Using HSE06+D3(BJ) in VASP, we calculated the minimum direct gaps of 14 crystals of two elements, and the results are collected in the table below. The structures used here come from an earlier relaxation with r2SCAN+D3(BJ), a different method from the one used for the values. The mean atomic mass needs no calculation of this kind, as it follows from the formula alone.

```json
[
  {"crystal": "CO2 (Cmce)", "minimum direct gap (eV)": 8.97, "mean atomic mass (u)": 14.7},
  {"crystal": "HgF (I4/mmm)", "minimum direct gap (eV)": 3.47, "mean atomic mass (u)": 109.8},
  {"crystal": "HfS2 (R-3m)", "minimum direct gap (eV)": 2.94, "mean atomic mass (u)": 80.9},
  {"crystal": "SnO (P4/nmm)", "minimum direct gap (eV)": 2.60, "mean atomic mass (u)": 67.4},
  {"crystal": "ZrS2 (R-3m)", "minimum direct gap (eV)": 2.43, "mean atomic mass (u)": 51.8},
  {"crystal": "HfSe2 (R-3m)", "minimum direct gap (eV)": 2.21, "mean atomic mass (u)": 112.1},
  {"crystal": "SnS2 (R-3m)", "minimum direct gap (eV)": 2.20, "mean atomic mass (u)": 60.9},
  {"crystal": "As2S3 (Pnma)", "minimum direct gap (eV)": 1.92, "mean atomic mass (u)": 49.2},
  {"crystal": "HfS2 (P6_3/mmc)", "minimum direct gap (eV)": 1.79, "mean atomic mass (u)": 80.9},
  {"crystal": "TiS2 (R3m)", "minimum direct gap (eV)": 1.71, "mean atomic mass (u)": 37.3},
  {"crystal": "InS (P-6m2)", "minimum direct gap (eV)": 1.70, "mean atomic mass (u)": 73.4},
  {"crystal": "TiS2 (R-3m)", "minimum direct gap (eV)": 1.22, "mean atomic mass (u)": 37.3},
  {"crystal": "Bi2S3 (Pnnm)", "minimum direct gap (eV)": 1.17, "mean atomic mass (u)": 102.8},
  {"crystal": "In2Se3 (R-3m)", "minimum direct gap (eV)": 1.04, "mean atomic mass (u)": 93.3}
]
```

For minimum direct gap, CO2 sits at the upper end of the table with 8.97 eV and In2Se3 at the lower end with 1.04 eV. In this table, the minimum direct gap does not rise or fall in any consistent way with the mean atomic mass.

Averaged over the 9 crystals that contain sulfur, the minimum direct gap is 1.90 eV. For the others, it is 3.66 eV. Moving one element down its group, the minimum direct gap rises at every step: TiS2 (R-3m) 1.22 eV, ZrS2 2.43 eV, HfS2 (R-3m) 2.94 eV.